Listed below are the formation energy, minimum direct gap and mean nearest-neighbour distance of 16 crystals of space group Cm. All values were obtained from r2SCAN calculations in VASP.

```
crystal        formation energy (eV/atom)  minimum direct gap (eV)  mean nearest-neighbour distance (Å)
Ca4IBr7                            -2.367                    4.509                                 2.91
Sc3InO6                            -3.298                    4.297                                 2.05
HfIn4Si2GeO14                      -2.424                    3.153                                 1.79
AlBiO3                             -2.316                    3.123                                 1.91
LuAlO3                             -3.387                    2.856                                 1.92
Mg5Te3Se2                          -1.207                    2.831                                 2.66
MgVSbO6                            -2.231                    2.137                                 1.84
Al6GaAs6P                          -0.620                    2.008                                 2.43
Sc3AlGaN5                          -1.591                    1.866                                 2.12
Mg2Zn3CdO6                         -1.984                    1.679                                 1.98
Cd5PbSe3S3                         -0.704                    1.655                                 2.59
Mg2Zn5CdO8                         -1.903                    1.327                                 1.98
Zn2CdHgS4                          -0.701                    1.287                                 2.39
ScIn3N4                            -0.569                    1.051                                 2.14
MgZrS3                             -1.649                    0.749                                 2.48
Ge2Sb2Te4S                         -0.046                    0.484                                 2.71
```

Of the crystals in the table, Ge2Sb2Te4S has the highest formation energy (-0.046 eV/atom) and LuAlO3 the lowest formation energy (-3.387 eV/atom). A larger minimum direct gap is mostly accompanied by a lower formation energy in this table.

An exception is Al6GaAs6P: its minimum direct gap is larger than that of MgZrS3 (2.008 eV against 0.749 eV), yet its formation energy is higher (-0.620 eV/atom against -1.649 eV/atom). Mg5Te3Se2 and Mg2Zn3CdO6 also depart from the trend. Mg5Te3Se2 has the larger minimum direct gap (2.831 eV against 1.679 eV) but the higher formation energy (-1.207 eV/atom against -1.984 eV/atom). A similar minimum direct gap does not imply a similar formation energy, as seen for LuAlO3 (2.856 eV, -3.387 eV/atom) and Mg5Te3Se2 (2.831 eV, -1.207 eV/atom). The 7 crystals that contain oxygen have a mean formation energy of -2.506 eV/atom, compared with -1.050 eV/atom for the others.